### Data set: mean nearest-neighbour distance and density of crystals that contain zinc

We calculate the mean nearest-neighbour distance and density of 20 crystals that contain zinc with LDA, running SIESTA, and collect the results in this table. The calculations do not produce the mean atomic mass. We compute it from the formula.

```
crystal              structure  mean nearest-neighbour distance (Å)  density (g/cm³)  mean atomic mass (u)
ZnCdMo2O8                   P2                               1.8685              6.1                  41.5
ZnAl4CdO8                F-43m                               1.9244              5.0                  29.6
Zn3CdO4                     Pm                               1.9696              6.2                  46.6
ZnF2                    rutile                               1.9842              5.2                  34.5
Mg3ZnO4                   C2/c                               2.0863              4.6                  25.3
LiZnPS4                    I-4                               2.1413              2.8                  33.1
RbZnF3        cubic perovskite                               2.1858              5.2                  41.6
BaZnSO                    Cmcm                               2.2547              5.6                  62.7
Zn3CuS4                  P-43m                               2.2630              4.4                  48.5
Li2ZnGeSe2S2              Fmm2                               2.3205              3.8                  46.7
MgZnAl4S8                F-43m                               2.3676              3.0                  32.4
Zn2CdSe2S                 P3m1                               2.4002              5.3                  72.2
Zn2NiCu                 P4/mmm                               2.4803              9.3                  63.2
ZnPbSeS                   P3m1                               2.4814              5.8                  95.9
CdZnS2                    R-3m                               2.5521              5.8                  60.5
MgZnBr3Cl                  P-1                               2.5531              4.3                  60.8
ZnCd4Te2S3                I4mm                               2.5775              6.7                  86.6
Li2ZnGe                  F-43m                               2.5949              4.7                  38.0
ZnCd3Te4                    Cm                               2.7130              5.9                 114.1
MgZnTe2                   R-3m                               2.8718              5.9                  86.2
```

In most cases, a crystal whose mean atomic mass is higher also has a larger mean nearest-neighbour distance. Compare BaZnSO with Li2ZnGe: BaZnSO has a higher mean atomic mass (62.7 u against 38.0 u), and still its mean nearest-neighbour distance is smaller (2.2547 Å against 2.5949 Å). MgZnTe2 has the largest mean nearest-neighbour distance in the table, at 2.8718 Å, and ZnCdMo2O8 has the smallest, at 1.8685 Å.

The volumes here come from LDA, which usually makes them slightly smaller than measured. The densities are therefore slightly too high. Calculations of this kind cannot tell whether every crystal here can be made. Some of them exist only on paper.